# Notes on point defects in crystals that contain nitrogen: outward shift of the neighbours and maximum shift of a host atom

Below you find the outward shift of the neighbours and maximum shift of a host atom for 10 point defects in crystals that contain nitrogen. The numbers are calculated values. We used PBEsol in VASP.

| crystal | crystal structure | defect | mean outward shift of neighbours (Å) | max. shift of a host atom (Å) |
|---|---|---|---|---|
| Ga2InN3 | I-4m2 | Ga vacancy, cell of 29 atoms | 0.3 | 0.29 |
| AlBN2 | P3m1 | Al-on-B antisite, −1% biaxial strain in the (0001) plane, cell of 36 atoms | 0.2 | 0.21 |
| ZrHfN2 | P-6m2 | N vacancy, cell of 35 atoms | 0.0 | 0.08 |
| Si5SnN8 | R-3m | N vacancy (next to 4 Si), cell of 27 atoms | 0.1 | 0.08 |
| Sc5InN6 | Cmmm | N vacancy (site 1 of 4), cell of 23 atoms | 0.0 | 0.17 |
| ZrHfN2F2 | P-4m2 | F vacancy, cell of 23 atoms | 0.0 | 0.07 |
| ZnSiN2 | R3m | Zn-on-Si antisite, −1.2% biaxial strain in the (0001) plane, cell of 28 atoms | 0.2 | 0.22 |
| TaWN2 | Imm2 | W vacancy, cell of 31 atoms | 0.1 | 0.11 |
| ZrWN2 | P-6 | Zr vacancy (6-fold site), cell of 35 atoms | 0.0 | 0.10 |
| Sc2AlIn2N5 | Imm2 | N vacancy (site 1 of 5), cell of 29 atoms | 0.0 | 0.12 |

In most cases a larger maximum shift of a host atom goes with a larger outward shift of the neighbours. The tendency does not always hold. For the N vacancy in Sc5InN6 the maximum shift of a host atom is 0.17 Å, for the N vacancy in Si5SnN8 it is 0.08 Å. The outward shift of the neighbours of the N vacancy in Sc5InN6 is 0.0 Å, which is smaller than the 0.1 Å of the N vacancy in Si5SnN8. The maximum shift of a host atom spans a range from 0.07 Å for the F vacancy in ZrHfN2F2 to 0.29 Å for the Ga vacancy in Ga2InN3. The 3 crystals that contain zirconium have a mean maximum shift of a host atom of 0.08 Å. For the others the mean is 0.17 Å.